# Computed values for lead-doped crystals: change in volume per atom and distance to the site's neighbours

Listed here are 16 lead-doped crystals with their change in volume per atom and distance to the site's neighbours, all calculated with MACE-MPA-0+D3(BJ) using MACE 0.3.16.

| crystal | crystal structure | defect | change in volume (%) | mean distance to neighbours (Å) |
|---|---|---|---|---|
| Hf2SnSe3S3 | P3m1 | Pb-doped, cell of 36 atoms | 0.585 | 2.676 |
| GaIn3Se3S | P3m1 | Pb-doped, +3% biaxial strain in the (0001) plane, cell of 32 atoms | 0.137 | 2.791 |
| Ga3InTeS3 | P3m1 | Pb-doped, cell of 32 atoms | 0.812 | 2.938 |
| Bi2Sb2Te5S | Cm | Pb-doped, cell of 30 atoms | 0.673 | 3.182 |
| Sb2S3 | C2/m | Pb-doped, cell of 30 atoms | −1.469 | 2.770 |
| GaInSeS | P3m1 | Pb-doped, cell of 32 atoms | 1.524 | 2.676 |
| Y2Sc3In2N7 | Imm2 | Pb-doped, cell of 28 atoms | 2.262 | 2.458 |
| Al2In3As5 | R3m | Pb-doped, cell of 40 atoms | 0.766 | 2.717 |
| InSb | zinc blende | Pb-doped, cell of 32 atoms | 0.898 | 2.944 |
| InSe | R3m | Pb-doped, cell of 28 atoms | −0.001 | 2.798 |
| GaInN2 | R3m | Pb-doped, cell of 28 atoms | 4.048 | 2.295 |
| Zn2GaNO2 | Cmc2_1 | Pb-doped, cell of 36 atoms | 3.204 | 2.263 |
| AlGaO3 | R3 | Pb-doped, cell of 40 atoms | 3.607 | 2.175 |
| AlGaIn2O6 | P-6m2 | Pb-doped, cell of 40 atoms | 3.816 | 2.148 |
| Li5NbO5 | C2/m | Pb-doped, cell of 33 atoms | 3.026 | 2.467 |
| AlGa2In3P6 | Cm | Pb-doped, cell of 36 atoms | 2.182 | 2.701 |

Of the crystals listed, Pb-doped GaInN2 has the largest change in volume per atom (4.048 %) and Pb-doped Sb2S3 the smallest change in volume per atom (−1.469 %). On the whole, a larger distance to the site's neighbours goes with a smaller change in volume per atom. Compare Pb-doped Bi2Sb2Te5S with Pb-doped Sb2S3: the distance to the site's neighbours is 3.182 Å for Pb-doped Bi2Sb2Te5S and 2.770 Å for Pb-doped Sb2S3, so larger for Pb-doped Bi2Sb2Te5S, whereas the change in volume per atom of Pb-doped Bi2Sb2Te5S, 0.673 %, is larger than that of Pb-doped Sb2S3, −1.469 %. The comparison of Pb-doped InSb with Pb-doped Hf2SnSe3S3 gives a further exception. The distance to the site's neighbours is 2.944 Å for Pb-doped InSb and 2.676 Å for Pb-doped Hf2SnSe3S3, so Pb-doped InSb has the larger distance to the site's neighbours, yet its change in volume per atom of 0.898 % is larger than the value of 0.585 % for Pb-doped Hf2SnSe3S3. Taking the 4 crystals that contain oxygen separately gives a mean change in volume per atom of 3.413 %, while the remaining crystals average 1.035 %.